Calculated elastic constant C12, elastic constant C13, elastic constant C11 and volume per atom of crystals of space group P-6m2

This table contains calculated elastic constant C12, elastic constant C13, elastic constant C11 and volume per atom for 18 crystals of space group P-6m2. Method: SevenNet-l3i5. Program: SevenNet.

| crystal | C12 (GPa) | C13 (GPa) | C11 (GPa) | volume per atom (Å³) |
|---|---|---|---|---|
| Ti2Ta3NbN6 | 240.93 | 163 | 522.6 | 10.5 |
| Co5Pd | 181.15 | 136 | 306.1 | 11.8 |
| GaNi6Sn | 143.87 | 124 | 247.5 | 12.2 |
| NbAlMoC | 106.49 | 128 | 226.5 | 14.3 |
| Ni4PtGe | 203.46 | 81 | 199.6 | 12.3 |
| HfIn2CdO6 | 186.22 | 76 | 193.0 | 14.3 |
| In2CdGeO6 | 142.42 | 71 | 189.2 | 13.6 |
| Ru4SiPb | 304.56 | 179 | 186.8 | 15.2 |
| La2HSeSF | 76.11 | 38 | 149.0 | 19.8 |
| Hf6BiSb | 103.76 | 93 | 125.5 | 22.2 |
| MgAu4Ge | 103.97 | 86 | 113.5 | 18.2 |
| Na2MnZnO4 | 64.25 | 40 | 93.0 | 13.3 |
| Y4SbAsS3 | 61.58 | 39 | 81.0 | 26.7 |
| RbIn6Ni4 | 46.43 | 53 | 78.4 | 20.2 |
| GdYTe2 | 39.75 | 50 | 74.7 | 30.2 |
| SrMg4Ti | 28.07 | 18 | 53.4 | 26.7 |
| Y6ZnAg | 45.07 | 41 | 49.4 | 27.4 |
| BaNa4CS | 54.35 | 7 | 1.6 | 25.5 |

Crystals with a higher elastic constant C11 tend to have a smaller volume per atom. An exception is Ru4SiPb: its elastic constant C11 is higher than that of Na2MnZnO4 (186.8 GPa against 93.0 GPa), but its volume per atom is larger (15.2 Å³ against 13.3 Å³). A further exception is GdYTe2: its elastic constant C11 is higher than that of BaNa4CS (74.7 GPa against 1.6 GPa), yet its volume per atom is larger (30.2 Å³ against 25.5 Å³).